The following 15 crystals of space group R3m were calculated with LDA in CP2K, and the table gives their effective electron masses. All calculations used geometries relaxed beforehand with PBEsol. Unlike the other columns, the mean atomic mass is obtained from the formula and not computed.

```
crystal,electron mass (mₑ),mean atomic mass (u)
Al2GaB2N5,0.40,21.5
ScAlN2,1.26,25.0
Al2InB2N5,0.52,26.0
Al2GaB2P5,0.37,30.0
GaAlN2,0.23,31.2
Al7GaP8,0.33,31.6
MgAlGa3CdO8,0.26,35.8
Si4Ge,0.26,37.0
MgGa3InCdO8,0.22,42.0
Al2GaIn2P5,0.12,50.8
Ti2AlNi2Sb,0.89,60.3
MgZnSe2,0.11,61.9
Zn3Cd2SeS4,0.11,62.8
Al3In2As5,0.05,68.5
Zn3Cd2Te4Se,0.06,101.0
```

There is a tendency for the mean atomic mass to be lower in crystals whose effective electron mass is larger, with some exceptions. A counterexample is Ti2AlNi2Sb against GaAlN2: its effective electron mass is larger (0.89 mₑ against 0.23 mₑ), but its mean atomic mass of 60.3 u is higher than the 31.2 u of GaAlN2.